### Table of electron affinity and ionisation energy for films that contain tin

The table lists electron affinity and ionisation energy for 8 films that contain tin. All values were calculated at the PBE level with GPAW. All structures had been relaxed beforehand using LDA.

| crystal | crystal structure | film | electron affinity (eV) | ionisation energy (eV) |
|---|---|---|---|---|
| HfSnO4(100) | Cmmm | 10.1 Å | 6.12 | 7.28 |
| ZnSnO3(001) | C2/m | 11.6 Å | 6.00 | 7.70 |
| ZnSnP2(110) | I-42d | 5.9 Å | 5.02 | 5.11 |
| Si2Ge2SnC(11-20) | P3m1 | 7.5 Å | 4.56 | 4.58 |
| ZnSnSb2(110) | I-42d | 8.8 Å | 4.39 | 4.45 |
| TiSnO4(100) | I-4m2 | 5.7 Å | 4.19 | 6.29 |
| Si3GeSnC3(11-20) | P3m1 | 8.3 Å | 4.18 | 4.30 |
| SiSn(100) | Pmma | 16.6 Å, H-capped | 3.75 | 4.39 |

Electron affinity and ionisation energy tend to rise together across the table. Si2Ge2SnC(11-20) and TiSnO4(100) do not follow this tendency. The electron affinity of Si2Ge2SnC(11-20) is larger (4.56 eV vs. 4.19 eV), yet its ionisation energy is lower than that of TiSnO4(100) (4.58 eV vs. 6.29 eV). Mean electron affinity: 5.44 eV for the 3 crystals that contain oxygen, 4.38 eV for the rest.